# The formation energy, density and lattice parameter a of crystals of space group Pmm2 that contain nitrogen

I used MACE 0.3.16 with MACE-MPA-0 to calculate the formation energy, density and lattice parameter a for 9 crystals of space group Pmm2 that contain nitrogen. The table gives the values I obtained. The mean atomic mass follows from the formula of each crystal and was not obtained from the calculations.

```
crystal     mean atomic mass (u)  formation energy (eV/atom)  density (g/cm³)  a (Å)
Al3Ga3As5N                  56.6                       -0.31             4.41  3.896
GaIn5N6                     60.7                       -0.02             6.56  3.507
YGaIn2N4                    55.5                       -0.26             7.21  3.301
YSc6GaN8                    33.8                       -1.64             4.78  3.213
Ta3AlCN3                    78.0                       -0.81            12.25  3.075
HfNb2VN4                    58.9                       -1.17             9.31  3.024
TaMoN2                      76.2                       -0.69            12.08  2.884
TaWN2                       98.2                       -0.65            15.81  2.877
TaCrN2                      65.2                       -0.69            11.18  2.815
```

There is a rough trend in the table. The crystals with a higher density usually have a smaller lattice parameter a. An example that breaks the pattern is Ta3AlCN3 compared with TaCrN2. Its density (12.25 g/cm³) is higher than that of TaCrN2 (11.18 g/cm³), and still its lattice parameter a (3.075 Å) is larger than the 2.815 Å of TaCrN2. I split the table into the 4 crystals that contain gallium and the rest. The first group has a mean lattice parameter a of 3.479 Å, the second one of 2.935 Å.